For 11 crystals that contain potassium, the table lists band gaps. These are calculated values, obtained with PBE in CP2K. I worked out the mean atomic mass from each formula, so it isn't a product of the calculations.

<table>
<tr><th>crystal</th><th>mean atomic mass (u)</th><th>band gap (eV)</th></tr>
<tr><td>KTiS2 (R-3m)</td><td>37.8</td><td>0.000</td></tr>
<tr><td>KHF2 (I4/mcm)</td><td>19.5</td><td>6.907</td></tr>
<tr><td>KYNb2O6 (P4/mmm)</td><td>41.0</td><td>0.000</td></tr>
<tr><td>KTiO3 (P4mm)</td><td>27.0</td><td>0.000</td></tr>
<tr><td>K3Nb2BiO9 (P4mm)</td><td>43.7</td><td>0.000</td></tr>
<tr><td>KNaNbSbO6 (F-43m)</td><td>37.3</td><td>2.067</td></tr>
<tr><td>KLaZr2O6 (Pmma)</td><td>45.6</td><td>3.299</td></tr>
<tr><td>K2BrCl (R-3m)</td><td>48.4</td><td>4.449</td></tr>
<tr><td>K3NaTa2Nb2O12 (P-4m2)</td><td>44.0</td><td>1.782</td></tr>
<tr><td>KAgBr2 (P-3m1)</td><td>76.7</td><td>2.110</td></tr>
<tr><td>KCuMoN2 (P-4m2)</td><td>45.3</td><td>0.000</td></tr>
</table>

Compare KLaZr2O6 and KCuMoN2: nearly equal in mean atomic mass (45.6 u, 45.3 u), yet clearly apart in band gap (3.299 eV, 0.000 eV). The band gap does not follow the mean atomic mass in any clear way in this set.